**Computed density and lattice thermal conductivity at 300 K for a set of crystals that contain arsenic**

For 12 crystals that contain arsenic, the density and lattice thermal conductivity at 300 K were calculated with r2SCAN in the unnamed plane-wave code. The results follow.

```
crystal               density (g/cm³)  lattice thermal conductivity at 300 K (W/(m K))
GaAs (Pa-3)                       5.7                                               15
Al5Sb4As (R3m)                    4.1                                               38
Ga4SbAs2P (R3m)                   5.1                                               24
Al4SbAsP2 (I-42m)                 3.3                                               39
Al5As4P (Imm2)                    3.5                                               52
Ga3AlAs4 (P-43m)                  4.9                                               35
AlGa2InAs4 (P3m1)                 5.0                                               21
Al3GaAsP3 (Pmm2)                  3.1                                               47
Ga2In3As5 (Imm2)                  5.5                                               15
Al5SbAs4 (Imm2)                   3.8                                               47
MgSnAsP (I2_12_12_1)              3.9                                               13
GaAlAs2 (I-42d)                   4.5                                               39
```

GaAs shows the highest density of the set, 5.7 g/cm³, and Al3GaAsP3 the lowest, 3.1 g/cm³. A higher lattice thermal conductivity at 300 K generally goes with a lower density. The trend does not hold for Ga4SbAs2P against MgSnAsP. Although Ga4SbAs2P has a higher lattice thermal conductivity at 300 K, 24 W/(m K) compared with 13 W/(m K), its density of 5.1 g/cm³ is higher than the 3.9 g/cm³ of MgSnAsP. The same holds for Al5SbAs4 relative to Al4SbAsP2. At 47 W/(m K), its lattice thermal conductivity at 300 K is higher than the 39 W/(m K) of Al4SbAsP2, yet its density, 3.8 g/cm³, is higher than the 3.3 g/cm³ of Al4SbAsP2. Averaged over the 7 crystals that contain gallium, the density is 4.8 g/cm³. The remaining crystals average 3.7 g/cm³.